The mean nearest-neighbour distance and band gap shown here for 14 crystals of space group P1 that contain tin are calculated values. VASP 6.6.1 was used, with PBEsol as the method.

| crystal | mean nearest-neighbour distance (Å) | band gap (eV) |
|---|---|---|
| Si4Ge4Sn3Pb | 2.475 | 0.000 |
| HfSi2Ge2Sn3O16 | 1.734 | 2.970 |
| Si10Ge5Sn | 2.377 | 0.359 |
| Si8GeSn | 2.380 | 0.441 |
| Ge2SnPbSe2S2 | 2.624 | 0.000 |
| Hg2GeSnSb3P | 2.546 | 0.000 |
| GeSn3Se2S6 | 2.357 | 1.622 |
| MgIn2SnAs4 | 2.607 | 0.000 |
| Hg2GeSnBi3P | 2.588 | 0.000 |
| AuPtGe2Sn6 | 2.724 | 0.000 |
| GeSnSe3S | 2.334 | 1.314 |
| Zn4Si2GeSnN8 | 1.854 | 1.885 |
| Mg3Si2Ge2SnN8 | 1.868 | 1.806 |
| Si6GeSn5N16 | 1.797 | 1.705 |

When the crystals are compared by band gap, those with the larger values are mostly found to have a smaller mean nearest-neighbour distance. Si8GeSn and Si10Ge5Sn go against this. Although the band gap of Si8GeSn (0.441 eV) is larger than that of Si10Ge5Sn (0.359 eV), a larger mean nearest-neighbour distance is obtained for Si8GeSn: 2.380 Å against 2.377 Å. The mean nearest-neighbour distance of AuPtGe2Sn6, 2.724 Å, is the largest value in the table. At the other end, 1.734 Å is obtained for HfSi2Ge2Sn3O16.

Whether every one of these crystals can actually be made is not shown by such calculations, and some are known only on paper.